## Calculated work function, density of states near the Fermi level and mean nearest-neighbour distance for films with (10-10) faces

Using the unnamed code with PBEsol, the work function, density of states near the Fermi level and mean nearest-neighbour distance were calculated for 11 films with (10-10) faces. The table shows the results.

```
crystal,crystal structure,film,work function (eV),DOS within 0.2 eV of the Fermi level (states/eV per atom),mean nearest-neighbour distance (Å)
FeCo8Ni3(10-10),P-31m,3.7 Å,4.596,1.4,2.315
Ta3Mo9P4N8(10-10),–,"7 Å, P at the surface",5.036,0.7,2.169
TiReSi(10-10),–,"8 Å, Re at the surface",4.604,0.8,2.477
NbMoAs2(10-10),P-3m1,14.4 Å,4.628,0.5,2.513
CoS(10-10),NiAs type,8.6 Å,5.276,0.9,2.215
Hf2AlN(10-10),P6_3/mmc,13.7 Å,3.887,0.5,2.366
Ni2Cu7(10-10),P-31m,11.2 Å,4.606,0.7,2.439
CrFe2(10-10),P-3m1,10.3 Å,4.526,1.1,2.361
Ta2NbN3(10-10),P-62c,4.5 Å,4.420,0.9,2.002
CuAuSn2(10-10),P-3m1,3.7 Å,4.392,0.5,2.611
MnPdGe(10-10),–,"10 Å, Pd at the surface",4.545,0.5,2.536
```

Comparing the work function with the mean nearest-neighbour distance does not reveal any clear pattern here. The work function of Ta2NbN3(10-10) (4.420 eV) is close to that of CuAuSn2(10-10) (4.392 eV). Their mean nearest-neighbour distance, however, differs clearly: 2.002 Å for Ta2NbN3(10-10), 2.611 Å for CuAuSn2(10-10). Looking at the work function column, the largest value belongs to CoS(10-10) (5.276 eV) and the smallest to Hf2AlN(10-10) (3.887 eV).